## Computed minimum direct gap, ionisation energy and electron affinity for films that contain silicon

The table below lists the minimum direct gap, ionisation energy and electron affinity of 15 films that contain silicon, calculated at the PBE level with GPAW. Prior to these calculations, all structures were relaxed with PBEsol.

| crystal | crystal structure | film | minimum direct gap (eV) | ionisation energy (eV) | electron affinity (eV) |
|---|---|---|---|---|---|
| SiC(10-10) | wurtzite | 8.0 Å, H-capped | 3.2 | 4.893 | 1.8 |
| Si3Ge(11-20) | P3m1 | 3.9 Å, H-capped | 3.4 | 5.508 | 2.5 |
| Si2CN4(100) | Aea2 | 13.8 Å | 3.7 | 6.398 | 2.7 |
| ZrSiC2(11-20) | P6_3mc | 8.2 Å | 1.0 | 3.644 | 2.7 |
| SiSn(110) | zinc blende | 6.4 Å, H-capped | 1.5 | 4.700 | 3.2 |
| Si5Sn(010) | Imm2 | 5.9 Å, H-capped | 1.1 | 4.361 | 3.2 |
| Si2Ge(110) | C2/m | 11.1 Å, H-capped | 1.7 | 4.691 | 3.4 |
| Mg2HgSi3N6(110) | – | 10 Å, Hg at the surface | 2.4 | 5.568 | 3.4 |
| Si3GeSn2(010) | Imm2 | 8.3 Å, H-capped | 0.7 | 4.414 | 3.7 |
| LaTaSi2O8(100) | I-4m2 | 10.3 Å | 3.2 | 6.923 | 3.8 |
| SiTe2(110) | I-42d | 20.0 Å | 1.0 | 5.119 | 4.2 |
| Si2GeN4(010) | P2_1/m | 6.0 Å | 1.7 | 6.170 | 4.5 |
| CdSiAs2(11-20) | R3m | 8.2 Å | 0.6 | 4.861 | 4.5 |
| ZrSi3O8(100) | Cmmm | 9.1 Å | 1.9 | 6.892 | 5.0 |
| SiGeO4(100) | P-42_1m | 8.6 Å | 2.9 | 8.188 | 5.3 |

A higher ionisation energy is mostly found in crystals whose minimum direct gap is also larger. Not all pairs follow the trend. For SiC(10-10), the minimum direct gap is larger than for Si2GeN4(010) (3.2 eV against 1.7 eV), while the ionisation energy of SiC(10-10) (4.893 eV) is lower than that of Si2GeN4(010) (6.170 eV). A further exception concerns Si3Ge(11-20) and ZrSi3O8(100): although Si3Ge(11-20) has the larger minimum direct gap (3.4 eV against 1.9 eV), its ionisation energy of 5.508 eV is lower than the 6.892 eV found for ZrSi3O8(100). The minimum direct gap ranges from 0.6 eV for CdSiAs2(11-20) to 3.7 eV for Si2CN4(100).